## The formation energy and mean nearest-neighbour distance of crystals of four elements

The table below gives the formation energy and mean nearest-neighbour distance of 16 crystals of four elements, calculated with PBE in VASP 6.6.1.

| crystal | structure | formation energy (eV/atom) | mean nearest-neighbour distance (Å) |
|---|---|---|---|
| SiGe2PbO8 | C2 | -1.6463 | 1.7416 |
| ScAlBr2Cl4 | P-1 | -1.6087 | 2.4191 |
| Cu2MoSnSe6 | R3 | -0.1988 | 2.4261 |
| Sr2LiReO6 | Fm-3m | -2.3281 | 2.0982 |
| YZr2Al3Ni3 | Ima2 | -0.6451 | 2.5874 |
| SrZnPdPb2 | I-4m2 | -0.3087 | 2.9635 |
| TiTaSi2Ge2 | F222 | -0.3921 | 2.5912 |
| ScCr2CuS4 | P4/mmm | -0.6214 | 2.3452 |
| AlGa2InP4 | Cm | -0.4094 | 2.3994 |
| Rb2HfCdSe4 | P-6m2 | -0.8030 | 2.7780 |
| TaNb4CN4 | P-6m2 | -0.9984 | 2.2262 |
| Al3GaPN3 | P6_3mc | -0.8632 | 1.9844 |
| Sr2ZrTiO6 | Pmm2 | -3.2063 | 2.1347 |
| Ca2Hg2SeC | P-6 | -0.0948 | 2.8208 |
| K2WBr2Cl4 | I4/mmm | -1.2504 | 2.6812 |
| ZrHf2MoC4 | C2/m | -0.7274 | 2.2632 |

The largest mean nearest-neighbour distance in the table belongs to SrZnPdPb2, at 2.9635 Å, and the smallest to SiGe2PbO8, at 1.7416 Å. Crystals with a higher formation energy tend to have a larger mean nearest-neighbour distance as well. One departure from the tendency involves ScCr2CuS4 and K2WBr2Cl4. Although ScCr2CuS4 has the higher formation energy of the two, at -0.6214 eV/atom against -1.2504 eV/atom, its mean nearest-neighbour distance of 2.3452 Å is smaller than the 2.6812 Å of K2WBr2Cl4.